Here I collect 15 films that contain silicon together with their minimum direct gap and ionisation energy. All values come from my own HSE06@PBE calculations in GPAW 26.7.0. Before these calculations, the structures had been relaxed with another method, namely r2SCAN.

```
crystal,crystal structure,film,minimum direct gap (eV),ionisation energy (eV)
SiSn(11-20),wurtzite,"4.2 Å, H-capped",3.7,5.8
Si3Ge(100),Pmn2_1,"7.8 Å, H-capped",2.7,5.2
Li2SiO3(110),Cmc2_1,4.7 Å,5.4,6.9
ZnSiN2(100),Pna2_1,13.1 Å,3.5,6.5
Si2Ge3Sn(100),I-4m2,"4.1 Å, H-capped",2.1,5.0
SiC(110),zinc blende,"4.6 Å, H-capped",3.9,5.9
Si4GeSn(010),Imm2,"18.0 Å, H-capped",1.0,4.4
Si2N2O(010),Cmc2_1,11.1 Å,4.8,7.5
SiGe3(11-20),R3m,"6.0 Å, H-capped",2.1,5.0
SiGeO4(001),P2_1/c,4.7 Å,6.3,9.4
Si3Sn(100),C2/m,"13.2 Å, H-capped",1.5,5.0
Si2SnN4(010),P2_1/m,7.6 Å,1.1,6.4
ZnSiP2(110),I-42d,9.5 Å,1.9,6.1
SiGe4(100),C2/m,"11.5 Å, H-capped",1.8,4.9
MgSiO3(0001),R-3,18.3 Å,5.5,6.3
```

If I compare two crystals from the table, the one with the higher ionisation energy more often than not has the larger minimum direct gap. Not every pair fits. For Si2SnN4(010) and Si3Ge(100) the ionisation energy is 6.4 eV and 5.2 eV, the minimum direct gap 1.1 eV and 2.7 eV, so Si2SnN4(010) has the smaller minimum direct gap in spite of its higher ionisation energy. I would single out ZnSiN2(100) and Si2SnN4(010): close in ionisation energy (6.5 eV, 6.4 eV), clearly apart in minimum direct gap (3.5 eV, 1.1 eV).